Below are volume per atom, density of states near the Fermi level and density of 6 crystals of space group P-4m2. All values were calculated with PBE in VASP 6.6.1. PBE usually gives volumes slightly larger than measured, and so densities slightly too low.

| crystal | volume per atom (Å³) | DOS within 0.2 eV of the Fermi level (states/eV per atom) | density (g/cm³) |
|---|---|---|---|
| TiNbAl3Cu3 | 14.8 | 0.98 | 5.8 |
| Fe2CuAuAs2 | 15.2 | 0.91 | 9.5 |
| RbMnCuN2 | 16.7 | 0.40 | 4.6 |
| La2CuIrSb4 | 25.6 | 0.65 | 8.3 |
| Na4Tl3Cd | 27.3 | 0.28 | 6.2 |
| AlSbAs2 | 28.6 | 0.35 | 4.3 |

On the whole, volume per atom runs against density of states near the Fermi level: the higher the density of states near the Fermi level, the smaller the volume per atom, with exceptions. One exception: the density of states near the Fermi level of La2CuIrSb4 is higher than that of RbMnCuN2, 0.65 states/eV per atom against 0.40 states/eV per atom, yet its volume per atom, 25.6 Å³, is larger than 16.7 Å³. The volume per atom of AlSbAs2, 28.6 Å³, is the largest in the table. That of TiNbAl3Cu3, 14.8 Å³, is the smallest.